Outward shift of the neighbours, maximum shift of a host atom, density of states near the Fermi level and defect formation energy for a set of point defects in crystals that contain carbon

The table below lists outward shift of the neighbours, maximum shift of a host atom, density of states near the Fermi level and defect formation energy for 10 point defects in crystals that contain carbon. All values were calculated with PBEsol in GPAW.

| crystal | crystal structure | defect | mean outward shift of neighbours (Å) | max. shift of a host atom (Å) | DOS within 0.4 eV of the Fermi level (states/eV per atom) | defect formation energy (eV) |
|---|---|---|---|---|---|---|
| SiGe2C | P-4m2 | Ge-on-Si antisite, cell of 32 atoms | 0.03 | 0.031 | 0.10 | 0.10 |
| Si4Ge3C | Amm2 | Ge-on-Si antisite (next to 4 Ge), cell of 32 atoms | 0.04 | 0.045 | 0.16 | 0.18 |
| Ti2SnCN2 | P3m1 | Sn-on-Ti antisite (next to 6 N), cell of 24 atoms | 0.03 | 0.054 | 0.28 | 5.97 |
| La2CCl | R-3m | Cl vacancy, cell of 27 atoms | −0.01 | 0.078 | 0.47 | 4.33 |
| ScHf2C3 | P-3m1 | Hf vacancy, cell of 23 atoms | 0.10 | 0.104 | 0.46 | 10.08 |
| NbAlSiC | R3m | Si vacancy, cell of 27 atoms | −0.03 | 0.135 | 0.33 | 1.93 |
| TaNbC2 | P-6m2 | Ta vacancy, cell of 35 atoms | 0.18 | 0.201 | 0.59 | 4.58 |
| YCI | – | Y-on-I antisite, sheet, cell of 24 atoms | 0.05 | 0.252 | 0.39 | 4.61 |
| Si3C | P3m1 | C-on-Si antisite (next to 1 C), cell of 36 atoms | −0.36 | 0.359 | 0.22 | 0.22 |
| Si5GeC4 | Cm | C vacancy (site 4 of 4), cell of 29 atoms | −0.21 | 1.264 | 0.06 | 1.20 |

The Ta vacancy in TaNbC2 shows the highest density of states near the Fermi level in the table, at 0.59 states/eV per atom, while the C vacancy in Si5GeC4 shows the lowest, at 0.06 states/eV per atom. Crystals with a higher density of states near the Fermi level tend to have a higher defect formation energy as well.

The Cl vacancy in La2CCl and the Sn-on-Ti antisite in Ti2SnCN2 go against this trend: the Cl vacancy in La2CCl has the higher density of states near the Fermi level of the two (0.47 states/eV per atom against 0.28 states/eV per atom), yet its defect formation energy is lower (4.33 eV against 5.97 eV). Another counterexample comes from the Ge-on-Si antisite in Si4Ge3C and the C vacancy in Si5GeC4. Although the Ge-on-Si antisite in Si4Ge3C shows the higher density of states near the Fermi level of the two, at 0.16 states/eV per atom against 0.06 states/eV per atom, its defect formation energy is lower, with 0.18 eV for the Ge-on-Si antisite in Si4Ge3C and 1.20 eV for the C vacancy in Si5GeC4. The mean density of states near the Fermi level comes to 0.11 states/eV per atom across the 3 crystals that contain germanium, and to 0.39 states/eV per atom across the others. The defects carry no charge, and their energies are taken relative to the pure elements as the source and sink of atoms.